Calculated minimum direct gap and volume per atom for crystals that contain germanium

Here are 9 crystals that contain germanium with their minimum direct gap and volume per atom. The values come from PBE calculations run in VASP. Expect the densities here to be slightly low: PBE usually puts volumes a bit above measured values. Not all of these crystals are necessarily makeable, and these calculations can't settle that. Some exist only on paper.

```
crystal,minimum direct gap (eV),volume per atom (Å³)
Si2Ge (Imm2),1.08,21.40
SiGeO4 (Ima2),3.92,20.91
Mg4SiGeO8 (P3m1),3.81,11.06
Zr2TiGeO8 (P-4m2),1.22,10.96
SiGeO4 (Pmma),3.82,19.19
Y2GeSnO7 (Cm),3.35,15.34
HfGeO4 (P6_3mc),4.49,25.68
LiGeBO4 (I-4),4.87,10.34
Zr2GeO6 (P-3m1),2.25,10.63
```

HfGeO4 has the largest volume per atom in the table at 25.68 Å³, and LiGeBO4 the smallest at 10.34 Å³. I don't see any clear relation between volume per atom and minimum direct gap in this table. Mg4SiGeO8 and Zr2TiGeO8 are close in volume per atom, 11.06 Å³ against 10.96 Å³. In minimum direct gap they sit well apart, 3.81 eV against 1.22 eV.